# Crystals that contain bismuth compared by mean nearest-neighbour distance, band gap and effective electron mass

None of the numbers in this table were measured. They are the mean nearest-neighbour distance, band gap and effective electron mass of 8 crystals that contain bismuth, computed with SCAN+rVV10 in VASP. The mean atomic mass was not computed in the calculations but derived from the formula.

| crystal | structure | mean atomic mass (u) | mean nearest-neighbour distance (Å) | band gap (eV) | electron mass (mₑ) |
|---|---|---|---|---|---|
| GaBiSO6 | P312 | 45.2 | 1.79 | 2.7 | 0.673 |
| GaBiSeO6 | P312 | 50.4 | 1.89 | 1.9 | 0.753 |
| GaWBiO6 | P312 | 62.1 | 1.98 | 1.8 | 0.705 |
| GaBiTeO6 | P312 | 55.8 | 1.99 | 2.7 | 0.494 |
| TaPb2BiO6 | Pmm2 | 90.0 | 2.08 | 1.5 | 0.550 |
| InBiS3 | R3m | 84.0 | 2.66 | 1.4 | 0.246 |
| InBiTeS2 | Pm | 103.1 | 2.71 | 0.7 | 0.270 |
| Bi4Te4SO | P2/m | 139.4 | 2.88 | 0.3 | 0.060 |

As a rule of thumb, the effective electron mass runs against the mean nearest-neighbour distance here. A crystal whose mean nearest-neighbour distance is larger mostly has an effective electron mass that is smaller. Compare GaBiSeO6 and GaBiSO6: the mean nearest-neighbour distance is larger for GaBiSeO6 (1.89 Å, against 1.79 Å), while the effective electron mass is larger (0.753 mₑ, against 0.673 mₑ).